**Data brief: mean nearest-neighbour distance, formation energy and density of crystals of two elements**

The table lists mean nearest-neighbour distance, formation energy and density for 13 crystals of two elements. All values were calculated with PET-OMAD-S in UPET.

```
crystal     structure  mean nearest-neighbour distance (Å)  formation energy (eV/atom)  density (g/cm³)
Al12Mo           Im-3                                 2.71                      -0.100              3.3
Mg3Sn      Cu3Au type                                 3.13                      -0.156              3.7
Si2Sn    antifluorite                                 2.80                       0.706              4.3
Li5In4          P-3m1                                 2.86                      -0.326              4.8
Al5Hg           P-6m2                                 2.86                       0.089              5.3
MgZn2     cubic Laves                                 2.71                      -0.139              5.4
PdS          P4_2/mmc                                 2.31                      -0.414              6.3
KBi2      cubic Laves                                 3.53                      -0.326              7.2
ZrNb3            Cmmm                                 2.79                       0.053              8.3
NbCu           P4/mmm                                 2.74                       0.076              9.0
AlPb3      Cu3Au type                                 3.39                       0.167              9.8
PtRu5           P-6m2                                 2.62                       0.020             14.3
TaAu           P4/mmm                                 2.85                      -0.099             18.6
```

For mean nearest-neighbour distance, KBi2 leads with 3.53 Å. PdS comes last with 2.31 Å. There is no clear pattern between the formation energy and the mean nearest-neighbour distance in this data.